**Worked example on films with (10-10) faces: electron affinity, minimum direct gap and ionisation energy**

The table below listed the electron affinity, minimum direct gap and ionisation energy of 10 films with (10-10) faces, all calculated with r2SCAN in VASP 6.6.1.

| crystal | crystal structure | film | electron affinity (eV) | minimum direct gap (eV) | ionisation energy (eV) |
|---|---|---|---|---|---|
| AlInCu2O4(10-10) | P-3m1 | 13.3 Å | 4.20 | 1.08 | 4.8 |
| In6SbAs2P3(10-10) | P31m | 19.5 Å | 4.16 | 0.84 | 5.0 |
| MgZn3Cd2O6(10-10) | P31m | 5.1 Å | 4.05 | 1.78 | 5.8 |
| ZnS(10-10) | P6_3mc | 10.9 Å | 3.88 | 1.45 | 5.3 |
| MgZn3Cd2S6(10-10) | P31m | 17.6 Å | 3.73 | 2.64 | 6.4 |
| AlAs(10-10) | wurtzite | 7.0 Å | 3.72 | 2.21 | 5.7 |
| SiSn(10-10) | P-3m1 | 11.0 Å, H-capped | 3.67 | 0.98 | 4.6 |
| InAs(10-10) | wurtzite | 3.7 Å | 3.56 | 1.72 | 5.3 |
| SiGe(10-10) | wurtzite | 10.2 Å, H-capped | 3.47 | 1.05 | 4.5 |
| H4NF(10-10) | P6_3mc | 7.5 Å | 0.64 | 6.51 | 7.1 |

- On the whole, the ionisation energy was higher where the minimum direct gap was larger.
- For SiGe(10-10) compared with In6SbAs2P3(10-10), the tendency was reversed. The minimum direct gap was 1.05 eV against 0.84 eV, while the ionisation energy was 4.5 eV against 5.0 eV, so SiGe(10-10) had the larger minimum direct gap and still the lower ionisation energy.
- At one end of the range stood H4NF(10-10), with a minimum direct gap of 6.51 eV, the largest minimum direct gap in the table. At the other end stood In6SbAs2P3(10-10), with 0.84 eV.